Below you will find 16 crystals that contain sulfur, together with their minimum direct gaps. These numbers were calculated using Quantum ESPRESSO and LDA. A separate method, PBE+D3(BJ), was used to relax the crystal structures before these calculations were run. Unlike the other columns, the mean atomic mass is simply worked out from the formula of each crystal.

| crystal | structure | minimum direct gap (eV) | mean atomic mass (u) |
|---|---|---|---|
| AsPS3 | C2/m | 0.70 | 40.42 |
| Sn2SeS3 | P3m1 | 0.88 | 68.76 |
| Al4Te2SeS | Pm | 0.89 | 59.27 |
| Au2WS4 | P-42m | 0.90 | 100.86 |
| Hf2Sn2SeS7 | P3m1 | 0.96 | 74.82 |
| Al4Te2SeS | P3m1 | 1.01 | 59.27 |
| AlAsSe2S2 | P-4 | 1.06 | 53.99 |
| ZrSnSeS3 | P3m1 | 1.17 | 64.18 |
| WMo4S10 | Cm | 1.18 | 59.22 |
| HfSnSe2S2 | P3m1 | 1.21 | 86.54 |
| GaS | R3m | 1.29 | 50.89 |
| W2Se3S | P3m1 | 1.31 | 106.11 |
| ZrS2 | P6_3mc | 1.32 | 51.78 |
| ZrHf2S6 | P-3m1 | 1.36 | 71.17 |
| MoSeS | R3m | 1.67 | 68.99 |
| ZnPS3 | C2/m | 2.21 | 38.51 |

The largest minimum direct gap in this table is that of ZnPS3, 2.21 eV, while the smallest is that of AsPS3, 0.70 eV. There is no clear link between the mean atomic mass and the minimum direct gap among these crystals. The mean atomic mass of Sn2SeS3 is 68.76 u, very close to the 68.99 u of MoSeS. Their minimum direct gap, on the other hand, is quite different, at 0.88 eV and 1.67 eV.